Calculated formation energy and band gap on the k-point mesh for crystals that contain cobalt

Calculations with PBE+U in VASP supplied the formation energy and band gap on the k-point mesh shown for the 17 crystals that contain cobalt in this table. Gaps under 0.1 eV are given as zero.

| crystal | structure | formation energy (eV/atom) | gap on the k-point mesh (eV) |
|---|---|---|---|
| LiCoOsO4 | P4_122 | -1.603 | 0.00 |
| EuDyCoGe2 | C2/m | -0.619 | 0.00 |
| GdCo4C | P6/mmm | -0.129 | 0.00 |
| GdCo3Si2 | Imma | -0.685 | 0.00 |
| EuTiCo11 | Imm2 | -0.022 | 0.00 |
| EuCo9Sn2 | I4_1/amd | 0.111 | 0.00 |
| CoRhPb3O6 | C2/c | -1.297 | 0.00 |
| KCoCu2F7 | C2/c | -2.207 | 0.54 |
| FeCoAs2O8 | C2 | -1.547 | 0.79 |
| Rb4YCoO5 | Cmcm | -1.788 | 1.17 |
| Zn2Cr3CoO8 | C2/m | -2.072 | 2.00 |
| BaNaCoF6 | Cc | -3.099 | 2.18 |
| Co2NiP2O8 | P2_1/c | -2.149 | 3.06 |
| RbGaCoF6 | Imma | -2.826 | 3.19 |
| Rb2HfCo3F12 | R-3m | -3.032 | 3.21 |
| ZrTlCoF7 | Cmcm | -3.180 | 3.23 |
| NaLuCo2F8 | I422 | -3.151 | 3.59 |

A mean band gap on the k-point mesh of 2.66 eV is found for the 6 crystals that contain fluorine, compared with 0.64 eV for all other entries. On the whole, the formation energy runs against the band gap on the k-point mesh. Where the band gap on the k-point mesh is larger, the formation energy is usually lower. Compare Rb4YCoO5 with KCoCu2F7. The former has the larger band gap on the k-point mesh, 1.17 eV against 0.54 eV, but its formation energy is higher, -1.788 eV/atom against -2.207 eV/atom. A similar exception holds for RbGaCoF6 compared with BaNaCoF6: with 3.19 eV against 2.18 eV, RbGaCoF6 has the larger band gap on the k-point mesh, but its formation energy is higher, at -2.826 eV/atom as opposed to -3.099 eV/atom for BaNaCoF6.